In this round I calculated volume per atom and density for 6 crystals of space group P6_3/mmc that contain gold using the unnamed code with r2SCAN+SOC, and I list the values here. The mean atomic mass in the table is not a calculated result. It follows directly from the formula of each crystal.

```
crystal  volume per atom (Å³)  density (g/cm³)  mean atomic mass (u)
Li2AuP                   15.2             6.61                  60.5
LiAuS                    18.1             7.20                  78.7
LiAuTe                   23.8             7.70                 110.5
LiAuSe                   20.2             7.75                  94.3
AuSn                     27.1             9.67                 157.8
MgAu3                    17.1            14.91                 153.8
```

The volume per atom ranges from 15.2 Å³ for Li2AuP to 27.1 Å³ for AuSn. On the whole, a larger volume per atom is mostly found in the crystals whose mean atomic mass is higher.

The trend does not hold for MgAu3 and LiAuSe. Although the mean atomic mass of MgAu3 is higher (153.8 u compared with 94.3 u), its volume per atom of 17.1 Å³ is smaller than the 20.2 Å³ of LiAuSe. In the series LiAuS 18.1 Å³, LiAuSe 20.2 Å³, LiAuTe 23.8 Å³, only one element changes, moving down a group, and the volume per atom rises at each step.